### Calculated densities of states near the Fermi level of crystals of space group Pmmn

Below are 9 crystals of space group Pmmn with their densities of states near the Fermi level. The values come from calculations with PBEsol, run in Quantum ESPRESSO 7.5. The geometries come from an earlier relaxation with PBE. The mean atomic mass comes from the chemical formula, not from the calculations.

| crystal | mean atomic mass (u) | DOS within 0.2 eV of the Fermi level (states/eV per atom) |
|---|---|---|
| ScTiN2 | 30.21 | 0.300 |
| ZrTiC2 | 40.78 | 0.154 |
| ZrTiN2 | 41.78 | 0.334 |
| NiSi | 43.39 | 0.292 |
| HfTiC2 | 62.59 | 0.152 |
| HfTiN2 | 63.59 | 0.366 |
| OsB2 | 70.62 | 0.207 |
| Hf2CN | 95.75 | 0.181 |
| Ag3Sn | 110.58 | 0.290 |

The mean atomic mass does not follow the density of states near the Fermi level in any clear way. NiSi and Ag3Sn nearly match in density of states near the Fermi level, at 0.292 states/eV per atom and 0.290 states/eV per atom. They differ clearly in mean atomic mass, at 43.39 u and 110.58 u. The density of states near the Fermi level is highest for HfTiN2 (0.366 states/eV per atom) and lowest for HfTiC2 (0.152 states/eV per atom). Of these crystals, 3 contain carbon. Their mean density of states near the Fermi level is 0.162 states/eV per atom, against 0.298 states/eV per atom for the others.